## Distance to the site's neighbours, change in volume per atom and substitution energy of aluminium-doped crystals: calculated values

For each of 11 aluminium-doped crystals, the distance to the site's neighbours, change in volume per atom and substitution energy were calculated with PET-OMAD-S using UPET 0.3.1 and are given in the table below.

<table>
<tr><th>crystal</th><th>crystal structure</th><th>defect</th><th>mean distance to neighbours (Å)</th><th>change in volume (%)</th><th>substitution energy (eV)</th></tr>
<tr><td>Sc3InN4</td><td>C2/m</td><td>Al-doped, cell of 48 atoms</td><td>2.1621</td><td>-1.5</td><td>-2.54</td></tr>
<tr><td>HgPd</td><td>P4/mmm</td><td>Al-doped, cell of 32 atoms</td><td>2.8114</td><td>-0.9</td><td>-1.10</td></tr>
<tr><td>GaInAu</td><td>half-Heusler</td><td>Al-doped, cell of 24 atoms</td><td>2.5713</td><td>-1.8</td><td>-0.37</td></tr>
<tr><td>In2SbAs</td><td>P-4m2</td><td>Al-doped, cell of 32 atoms</td><td>2.5871</td><td>-1.3</td><td>-0.21</td></tr>
<tr><td>SiSn</td><td>P3m1</td><td>Al-doped, cell of 24 atoms</td><td>2.5109</td><td>0.6</td><td>-0.17</td></tr>
<tr><td>TiTaSi4</td><td>Amm2</td><td>Al-doped, cell of 30 atoms</td><td>2.6215</td><td>0.4</td><td>0.04</td></tr>
<tr><td>SiGeSn2</td><td>P3m1</td><td>Al-doped, cell of 32 atoms</td><td>2.5804</td><td>0.1</td><td>0.40</td></tr>
<tr><td>LaHg</td><td>P4/mmm</td><td>Al-doped, +3% biaxial strain in the (001) plane, cell of 32 atoms</td><td>3.5147</td><td>-0.6</td><td>0.52</td></tr>
<tr><td>Ti3SiC2</td><td>P6_3/mmc</td><td>Al-doped, cell of 48 atoms</td><td>2.7441</td><td>0.6</td><td>0.55</td></tr>
<tr><td>NbC</td><td>zinc blende</td><td>Al-doped, cell of 32 atoms</td><td>2.0414</td><td>-0.6</td><td>0.70</td></tr>
<tr><td>WMoSi2C4</td><td>P3m1</td><td>Al-doped, cell of 32 atoms</td><td>2.0038</td><td>0.9</td><td>0.75</td></tr>
</table>

- Al-doped WMoSi2C4 has the highest substitution energy in the table, 0.75 eV, and Al-doped Sc3InN4 the lowest, -2.54 eV.
- Crystals with a higher substitution energy mostly have a larger change in volume per atom as well.
- Compare Al-doped NbC and Al-doped SiSn. The substitution energy is 0.70 eV for Al-doped NbC and -0.17 eV for Al-doped SiSn, and the change in volume per atom is -0.6 % for Al-doped NbC and 0.6 % for Al-doped SiSn. The crystal with the higher substitution energy thus has the smaller change in volume per atom, against the tendency.
- Averaged over the 3 crystals that contain indium, the substitution energy is -1.04 eV. Over the remaining crystals it is 0.21 eV.

Conventions: neutral defects, atoms exchanged with the pure elements.